**Comparing maximum zone-centre phonon frequency without LO shift, formation energy and volume per atom across crystals of space group P4mm**

We calculated the maximum zone-centre phonon frequency without LO shift, formation energy and volume per atom of 8 crystals of space group P4mm with PBE. The calculations were run in VASP. The results are in the table. The column with the mean atomic mass needs no calculation. The formula is enough to find it.

| crystal | max. phonon at Γ, no LO shift (cm⁻¹) | formation energy (eV/atom) | volume per atom (Å³) | mean atomic mass (u) |
|---|---|---|---|---|
| TaAlCoNi | 325 | -0.42 | 13.0 | 81.39 |
| LiBiSe2 | 197 | -0.66 | 25.8 | 93.47 |
| SrHfSb2Te2 | 140 | -0.73 | 28.9 | 127.47 |
| K2Ca2BiAs | 198 | -0.77 | 37.8 | 73.71 |
| SrHfSb2Se2 | 172 | -0.92 | 26.2 | 111.26 |
| SrHfSb2S2 | 275 | -0.98 | 24.7 | 95.62 |
| YSc2AlN4 | 656 | -1.50 | 11.9 | 32.73 |
| Ba2HfTiO6 | 726 | -3.24 | 14.1 | 59.70 |

There is a trend in the table. Crystals with a higher mean atomic mass tend to have a lower maximum zone-centre phonon frequency without LO shift. Compare TaAlCoNi with K2Ca2BiAs. The mean atomic mass is higher for TaAlCoNi (81.39 u) than for K2Ca2BiAs (73.71 u). But the maximum zone-centre phonon frequency without LO shift of TaAlCoNi (325 cm⁻¹) is higher than that of K2Ca2BiAs (198 cm⁻¹). In the series SrHfSb2S2 275 cm⁻¹, SrHfSb2Se2 172 cm⁻¹, SrHfSb2Te2 140 cm⁻¹, one element moves down its group. The maximum zone-centre phonon frequency without LO shift goes down every time. With PBE, volumes usually come out slightly too large. As a result, densities are slightly too low.